## Films with (100) faces that contain ruthenium: calculated work function and surface energy

We calculate the work function and surface energy of 8 films with (100) faces that contain ruthenium with r2SCAN in VASP 6.6.1, and the table below gives the results.

| crystal | crystal structure | film | work function (eV) | surface energy (J/m²) |
|---|---|---|---|---|
| NiRuSi2(100) | P2_1 | 9.2 Å | 4.37 | 1.98 |
| Al2Ru(100) | Fddd | 5.9 Å | 4.47 | 2.57 |
| IrRu3(100) | Imm2 | 6.8 Å | 4.54 | 3.56 |
| PtRu3(100) | Imm2 | 4.1 Å | 4.60 | 2.82 |
| Rh2Ru5(100) | C2/m | 13.2 Å | 4.70 | 2.85 |
| RuB2(100) | Pmmn | 4.3 Å | 4.91 | 2.86 |
| Ni2PtRu3(100) | Pmma | 3.7 Å | 5.07 | 2.52 |
| TiRuO4(100) | P-42_1m | 7.0 Å | 6.49 | 1.49 |

The work function does not follow the surface energy in any clear way in this set.